For 7 crystals that contain bismuth, the net spin moment per atom and band gap on the k-point mesh were calculated with VASP 6.6.1 at the r2SCAN level. The results are given in the table. The calculations were based on structures relaxed in advance with PBE+U. A gap below 0.1 eV counts as zero.

```
crystal,net moment per atom (μB),gap on the k-point mesh (eV)
Mn5Co2BiO12 (C2/m),1.2,0.00
MnZnBi2O6 (R3),0.3,1.26
Co5BiO8 (R-3m),0.1,0.00
Sr2NiBiO5 (Ima2),0.0,0.00
Ca5V2BiO10 (P1),0.2,0.19
Fe2BiAsO6 (Cmc2_1),0.0,0.81
Ti2Cr2Bi2O11 (C2/m),0.2,0.00
```

From the values obtained, no clear connection between the net spin moment per atom and the band gap on the k-point mesh is found.